# Current results on maximum shift of a host atom and outward shift of the neighbours for cadmium vacancies

In this round I calculated maximum shift of a host atom and outward shift of the neighbours for 8 cadmium vacancies using VASP 6.6.1 with PBEsol, and I list the values here.

| crystal | crystal structure | defect | max. shift of a host atom (Å) | mean outward shift of neighbours (Å) |
|---|---|---|---|---|
| Cd2TeSe | R3m | Cd vacancy (next to 1 Se and 3 Te), cell of 27 atoms | 0.412 | −0.4 |
| Zn5Cd3Se4S4 | Cm | Cd vacancy (site 3 of 3), cell of 31 atoms | 0.285 | −0.2 |
| Cd5HgSeS5 | P3m1 | Cd vacancy (site 1 of 5), cell of 35 atoms | 0.194 | −0.1 |
| Cd2TeS | R3m | Cd vacancy (next to 1 S and 3 Te), cell of 27 atoms | 0.464 | −0.4 |
| Cd5Sn | R32 | Cd vacancy (next to 10 Cd and 2 Sn), cell of 23 atoms | 0.316 | −0.1 |
| ZnCdSeS | P3m1 | Cd vacancy, cell of 35 atoms | 0.210 | −0.2 |
| Cd3TeSe2 | P3m1 | Cd vacancy (site 4 of 6), cell of 35 atoms | 0.408 | −0.2 |
| Cd2AsI | R3m | Cd vacancy (4-fold site), cell of 27 atoms | 0.200 | 0.2 |

Broadly, a crystal with a larger maximum shift of a host atom has a smaller outward shift of the neighbours in these results. I note an exception in the Cd vacancy in Cd5Sn compared with the Cd vacancy in ZnCdSeS: its maximum shift of a host atom is larger (0.316 Å versus 0.210 Å), while its outward shift of the neighbours is larger (−0.1 Å versus −0.2 Å). I split the table: the mean maximum shift of a host atom is 0.428 Å for the 3 crystals that contain tellurium and 0.241 Å for the remaining ones.